Formation energy, mean nearest-neighbour distance and minimum direct gap of crystals that contain aluminium

This update covers 13 crystals that contain aluminium, with the formation energy, mean nearest-neighbour distance and minimum direct gap of each calculated with SCAN in VASP.

```
crystal	formation energy (eV/atom)	mean nearest-neighbour distance (Å)	minimum direct gap (eV)
LuTa2AlO8 (P2)	-3.3457	1.93	4.423
LaMgAlO4 (I4mm)	-2.7839	1.87	3.480
BaLaTiAlO6 (F-43m)	-3.5558	2.09	3.246
GaAlP2 (P3m1)	-0.5954	2.36	1.987
SrAl2SnO6 (I-42m)	-2.7725	1.98	1.388
AlInSe3 (Cm)	-0.7350	2.51	1.386
Al2CdTe4 (spinel)	-0.4375	2.80	1.243
AlIn4AsP4 (Imm2)	-0.3950	2.51	1.125
TiAl2PbO6 (P4/mmm)	-2.5169	1.96	1.105
Al3SbAs2 (P3m1)	-0.4299	2.49	1.091
AlGa2In3N6 (P31m)	-0.4472	1.97	0.898
AlGaInAs3 (Imm2)	-0.4174	2.49	0.807
AlAs (Pa-3)	-0.4277	2.41	0.709
```

Where the minimum direct gap is larger, the formation energy is usually lower. The trend does not hold for AlIn4AsP4 compared with AlGa2In3N6. With 1.125 eV against 0.898 eV, AlIn4AsP4 has the larger minimum direct gap, but its formation energy of −0.3950 eV/atom is higher than that of AlGa2In3N6, which is −0.4472 eV/atom. Likewise, GaAlP2 has a larger minimum direct gap than TiAl2PbO6 (1.987 eV and 1.105 eV), while its formation energy is higher, with −0.5954 eV/atom for GaAlP2 and −2.5169 eV/atom for TiAl2PbO6. Splitting the table, we find a mean minimum direct gap of 2.728 eV for the 5 crystals that contain oxygen and 1.156 eV for the others.